# Data for point defects in crystals that contain oxygen: maximum shift of a host atom, outward shift of the neighbours and gap between filled and empty levels

In the table below, 8 point defects in crystals that contain oxygen are listed together with their maximum shift of a host atom, outward shift of the neighbours and gap between filled and empty levels, which were calculated with r2SCAN using VASP.

| crystal | crystal structure | defect | max. shift of a host atom (Å) | mean outward shift of neighbours (Å) | gap between filled and empty levels (eV) |
|---|---|---|---|---|---|
| WMoO6 | P4mm | Mo-on-W antisite, cell of 32 atoms | 0.02 | -0.01 | 0.377 |
| Zr3HfO8 | Amm2 | Hf-on-Zr antisite (site 1 of 2), cell of 24 atoms | 0.02 | -0.02 | 4.712 |
| Li3AlGa2O6 | C2/m | Li vacancy (site 2 of 2), cell of 35 atoms | 0.07 | 0.06 | 0.000 |
| ZnAl2O4 | spinel | Zn vacancy, cell of 27 atoms | 0.11 | 0.10 | 0.018 |
| SiGeO4 | C222_1 | Si-on-Ge antisite, cell of 24 atoms | 0.14 | -0.12 | 5.332 |
| Sr2GaSbO6 | P4/mbm | O vacancy (next to 1 Ga and 1 Sb), cell of 39 atoms | 0.17 | 0.02 | 2.152 |
| CuBiSeO | P4/nmm | Bi-on-Cu antisite, cell of 32 atoms | 0.32 | 0.22 | 0.000 |
| AlGaIn2O6 | Cm | O vacancy (next to 2 Al and 1 In), cell of 29 atoms | 0.53 | -0.01 | 1.678 |

Averaged over the 3 crystals that contain aluminium, the gap between filled and empty levels is 0.565 eV, and averaged over the others, 2.515 eV. As a rule, the crystals with the larger outward shift of the neighbours are those with the smaller gap between filled and empty levels. An exception is found in the O vacancy in Sr2GaSbO6 and the Mo-on-W antisite in WMoO6: the O vacancy in Sr2GaSbO6 has the larger outward shift of the neighbours of the two (0.02 Å against -0.01 Å), yet its gap between filled and empty levels is larger than that of the Mo-on-W antisite in WMoO6 (2.152 eV against 0.377 eV).